We look at 8 crystals with the cubic perovskite structure that contain oxygen. Their elastic constant C44, lattice parameter a and formation energy were calculated with SevenNet-0. The code was SevenNet. The mean atomic mass does not depend on the method. It follows from the formula.

\begin{tabular}{lrrrr}
\hline
crystal & mean atomic mass (u) & C44 (GPa) & a (Å) & formation energy (eV/atom) \\
\hline
CaTiO3 & 27.19 & 90.53 & 3.889 & -3.1244 \\
YAlO3 & 32.78 & 110.11 & 3.716 & -3.2296 \\
SrTiO3 & 36.70 & 97.28 & 3.944 & -3.1839 \\
CaRuO3 & 37.83 & 43.86 & 3.934 & -1.6788 \\
BaTiO3 & 46.64 & 107.90 & 4.035 & -3.1271 \\
BaSnO3 & 60.81 & 82.57 & 4.187 & -2.2278 \\
TaCdO3 & 68.27 & 26.90 & 4.019 & -2.0212 \\
RuPbO3 & 71.25 & 47.19 & 4.002 & -0.9285 \\
\hline
\end{tabular}

The highest elastic constant C44 in the table belongs to YAlO3. The lowest belongs to TaCdO3. As a rule, a higher elastic constant C44 comes with a lower formation energy. The rule is not strict.

Compare RuPbO3 with TaCdO3. RuPbO3 has the higher elastic constant C44: 47.19 GPa against 26.90 GPa. Its formation energy is higher, though: −0.9285 eV/atom against −2.0212 eV/atom. Group the crystals. 3 of them contain titanium, with a mean elastic constant C44 of 98.57 GPa. The others give a mean of 62.13 GPa.